This table holds distance to the site's neighbours and change in volume per atom for 16 point defects in crystals that contain gallium. The values come from PBE+D3(BJ) calculations run in CP2K 2026.2.

```
crystal,crystal structure,defect,mean distance to neighbours (Å),change in volume (%)
GaIn2AsP2,P3m1,"Cd-doped, cell of 24 atoms",2.60,1.48
Al3Ga3P2N4,Cm,16.7% C,1.96,-3.43
Al2GaSb3,P3m1,"Sn-doped, cell of 24 atoms",2.65,0.18
GaIn3AsP3,Pmm2,8.33% Cd,2.56,-0.30
Ga3Sb2As,Imm2,"In-doped, cell of 30 atoms",2.74,1.34
GaP,I-4m2,"25% Zn, +1.5% biaxial strain in the (001) plane",2.35,-0.90
K3GaO3,C2/m,"Rb-doped, cell of 28 atoms",2.87,1.20
Ga3In3As4P2,C222,"C-doped, cell of 24 atoms",2.14,-3.80
Al2GaSb2As,P3m1,"Se-doped, cell of 24 atoms",2.60,-0.57
AlGa5As5P,P3m1,20% Te,2.71,5.99
AlGa2InSb4,P3m1,"Ge-doped, cell of 32 atoms",2.49,-1.71
Ga2SbAs,R3m,"Se-doped, cell of 28 atoms",2.63,1.48
GaIn5As6,Pm,8.33% Se,2.74,1.27
GaInSe2,R3m,"25% Pb, +2% biaxial strain in the (0001) plane",2.85,1.62
Ga4SbAs3,P-43m,8.33% S,2.50,0.36
Ga2In3As2P3,Cm,"S-doped, cell of 30 atoms",2.59,1.35
```

Rb-doped K3GaO3 tops the table in distance to the site's neighbours with 2.87 Å, while Al3Ga3P2N4 with 16.7% C comes last with 1.96 Å. There is a tendency for the change in volume per atom to be larger in crystals whose distance to the site's neighbours is larger. Compare Rb-doped K3GaO3 with Cd-doped GaIn2AsP2. With 2.87 Å, Rb-doped K3GaO3 has a larger distance to the site's neighbours than Cd-doped GaIn2AsP2 (2.60 Å), and still its change in volume per atom of 1.20 % is smaller than that of Cd-doped GaIn2AsP2, which is 1.48 %. Likewise, Sn-doped Al2GaSb3 has a larger distance to the site's neighbours than S-doped Ga2In3As2P3 (2.65 Å and 2.59 Å), but the change in volume per atom of Sn-doped Al2GaSb3 is smaller, at 0.18 % for Sn-doped Al2GaSb3 against 1.35 % for S-doped Ga2In3As2P3. Compare AlGa5As5P with 20% Te and GaIn5As6 with 8.33% Se. Their distances to the site's neighbours are nearly equal (2.71 Å against 2.74 Å), yet the change in volume per atom of AlGa5As5P with 20% Te is 5.99 % and that of GaIn5As6 with 8.33% Se is 1.27 %.